# Calculated density of states near the Fermi level, work function and surface energy of films with (100) faces

In VASP 6.6.1, with r2SCAN, the density of states near the Fermi level, work function and surface energy were calculated for 9 films with (100) faces, and the table reports the results.

```
crystal       crystal structure    film  DOS within 0.2 eV of the Fermi level (states/eV per atom)  work function (eV)  surface energy (J/m²)
VO2(100)                   Pnma   9.3 Å                                                      0.305                 5.9                   0.55
WMo(100)                   C2/m  13.3 Å                                                      0.607                 4.7                   3.23
TaW2Si6(100)               C2/m  11.9 Å                                                      0.452                 4.4                   2.42
RuO2(100)                rutile  11.2 Å                                                      0.549                 5.8                   1.75
TaWN2(100)                 Imm2   8.7 Å                                                      0.317                 4.6                   2.42
YScSb(100)               P4/nmm   8.6 Å                                                      1.135                 3.5                   1.23
ZrHf5N6(100)               C2/m  20.3 Å                                                      0.302                 2.1                   1.65
ThGe2(100)                 Cmmm   6.0 Å                                                      0.852                 4.0                   1.11
ZrCoBC(100)              P4/nmm   6.7 Å                                                      0.469                 4.3                   3.02
```

The work function gives no clear indication of the density of states near the Fermi level here. The density of states near the Fermi level ranges from 0.302 states/eV per atom for ZrHf5N6(100) to 1.135 states/eV per atom for YScSb(100).